The table covers 8 crystals with the Heusler structure. Each row gives density of states near the Fermi level and net spin moment per atom as calculated with AM05, using VASP.

\begin{tabular}{lrr}
\hline
crystal & DOS within 0.2 eV of the Fermi level (states/eV per atom) & net moment per atom (μB) \\
\hline
Ni2WSb & 1.24 & 0.0 \\
VNi2Sb & 1.05 & 0.4 \\
FeRu2Sn & 0.67 & 1.0 \\
MnGaRh2 & 0.66 & 1.0 \\
MnGaCo2 & 0.57 & 1.0 \\
MnNi2Sb & 0.54 & 1.0 \\
MnRh2Ge & 0.52 & 1.2 \\
MnCo2Ge & 0.32 & 1.3 \\
\hline
\end{tabular}

Of all the crystals here, MnCo2Ge comes out with the largest net spin moment per atom (1.3 μB), while Ni2WSb has the smallest (0.0 μB). On the whole, the density of states near the Fermi level falls as the net spin moment per atom rises: where the net spin moment per atom is larger, the density of states near the Fermi level tends to be lower. Averaged over the crystals that contain nickel, 3 in all, the net spin moment per atom is 0.5 μB. For the rest it is 1.1 μB.